### Crystals that contain silicon: bulk modulus, band gap and Poisson's ratio

The table below covers 11 crystals that contain silicon. For each one it gives the bulk modulus, band gap and Poisson's ratio as I computed them with LDA in GPAW.

```
crystal,structure,bulk modulus (GPa),band gap (eV),Poisson's ratio
Al2Si2TeS,P2/m,37.7,0.8,0.280
SiGe2,Pmn2_1,82.0,0.4,0.220
SiGe,NiAs type,85.6,0.0,0.341
SiGe,wurtzite,85.9,0.3,0.223
HfPdSi,half-Heusler,168.8,0.8,0.324
VSiGe,I4mm,172.8,0.0,0.198
HfNiSi,half-Heusler,178.2,0.8,0.266
TiSi4C5,R3m,217.3,1.1,0.314
TiSiO4,Cmmm,276.9,1.1,0.267
Si3SnO8,Pmmm,279.6,3.4,0.259
RuSi,CsCl type,286.3,0.0,0.315
```

Of all the entries, SiGe (NiAs type) comes out with the highest Poisson's ratio (0.341), while the lowest Poisson's ratio belongs to VSiGe (0.198). As far as I can tell, the bulk modulus doesn't follow the Poisson's ratio here, in either direction. The 4 crystals that contain germanium have a mean Poisson's ratio of 0.245, the others one of 0.289.